Listed below are the calculated elastic constant C11 and mean nearest-neighbour distance of 14 elemental crystals. The calculations were done with GFN1-xTB in tblite.

| crystal | structure | C11 (GPa) | mean nearest-neighbour distance (Å) |
|---|---|---|---|
| C | diamond | 1068 | 1.5348 |
| C | I4/mmm | 1035 | 1.5198 |
| Ru | hcp | 412 | 2.6868 |
| C | R-3m | 1169 | 1.4189 |
| Ag | bcc | 98 | 2.9148 |
| W | bcc | 429 | 2.8105 |
| Sn | diamond | 74 | 2.8175 |
| Nb | bcc | 141 | 2.9155 |
| Pd | P6_3/mmc | 141 | 2.8001 |
| Ge | P4_32_12 | 134 | 2.5060 |
| Ti | hcp | 242 | 2.9559 |
| Rh | hcp | 297 | 2.7118 |
| Ru | fcc | 347 | 2.7091 |
| Pd | hcp | 161 | 2.7621 |

The largest mean nearest-neighbour distance in the table belongs to Ti, with 2.9559 Å, and the smallest mean nearest-neighbour distance to C (R-3m), with 1.4189 Å. In most cases, a larger mean nearest-neighbour distance goes together with a lower elastic constant C11. A comparison of W with Ge runs against this tendency: W has a larger mean nearest-neighbour distance (2.8105 Å against 2.5060 Å), and yet its elastic constant C11, 429 GPa, is higher than the 134 GPa of Ge.